## Computed effective electron mass and mean nearest-neighbour distance across crystals of space group R3c

For 17 crystals of space group R3c, the effective electron mass and mean nearest-neighbour distance were calculated with r2SCAN using VASP 6.6.1. The results are given below.

```
crystal  electron mass (mₑ)  mean nearest-neighbour distance (Å)
CsPbF3                0.903                               2.4905
LiSbS3                0.663                               2.4811
Ag3BiS3               0.438                               2.4694
Ag3AsS3               0.471                               2.3486
CsSnF3                0.727                               2.2713
Ag3PS3                0.468                               2.2668
ScInO3                0.400                               2.0830
NiSnO3                0.291                               2.0381
LiBiO3                0.491                               2.0256
ZnSnO3                0.220                               2.0070
Ag3AsO3               1.013                               1.9784
TiRuO3                1.439                               1.9619
NbCuO3                0.937                               1.9409
AlInO3                0.313                               1.9305
Ag3PO3                0.471                               1.9297
MgTiO3                1.866                               1.8945
MgSiO3                0.438                               1.8037
```

The mean nearest-neighbour distance ranges from 1.8037 Å for MgSiO3 to 2.4905 Å for CsPbF3. The effective electron mass and the mean nearest-neighbour distance show no clear relation in this table.